The table lists minimum direct gap and effective hole mass for 8 crystals with the cubic perovskite structure, calculated with LDA in FLEUR. Structure relaxation precedes these calculations and uses r2SCAN. The mean atomic mass is not a calculated result. It follows from the formula.

```json
[
  {"crystal": "CsPbBr3", "minimum direct gap (eV)": 1.517, "mean atomic mass (u)": 116.0, "hole mass (mₑ)": 0.2},
  {"crystal": "PbTiO3", "minimum direct gap (eV)": 1.575, "mean atomic mass (u)": 60.6, "hole mass (mₑ)": 0.4},
  {"crystal": "KPbCl3", "minimum direct gap (eV)": 1.871, "mean atomic mass (u)": 70.5, "hole mass (mₑ)": 0.2},
  {"crystal": "ScAlO3", "minimum direct gap (eV)": 2.236, "mean atomic mass (u)": 24.0, "hole mass (mₑ)": 0.6},
  {"crystal": "NaCaBr3", "minimum direct gap (eV)": 3.178, "mean atomic mass (u)": 60.6, "hole mass (mₑ)": 1.4},
  {"crystal": "CaLiBr3", "minimum direct gap (eV)": 3.184, "mean atomic mass (u)": 57.3, "hole mass (mₑ)": 1.4},
  {"crystal": "CaTlBr3", "minimum direct gap (eV)": 3.428, "mean atomic mass (u)": 96.8, "hole mass (mₑ)": 1.4},
  {"crystal": "CsCaBr3", "minimum direct gap (eV)": 4.321, "mean atomic mass (u)": 82.5, "hole mass (mₑ)": 1.3}
]
```

A larger minimum direct gap mostly goes with a larger effective hole mass. Compare CsCaBr3 with NaCaBr3: the minimum direct gap of CsCaBr3 is larger at 4.321 eV (against 3.178 eV), but its effective hole mass of 1.3 mₑ is smaller than the 1.4 mₑ of NaCaBr3. The minimum direct gap ranges from 1.517 eV for CsPbBr3 to 4.321 eV for CsCaBr3. Averaged over the 4 crystals that contain calcium, the minimum direct gap is 3.528 eV. The others average 1.800 eV.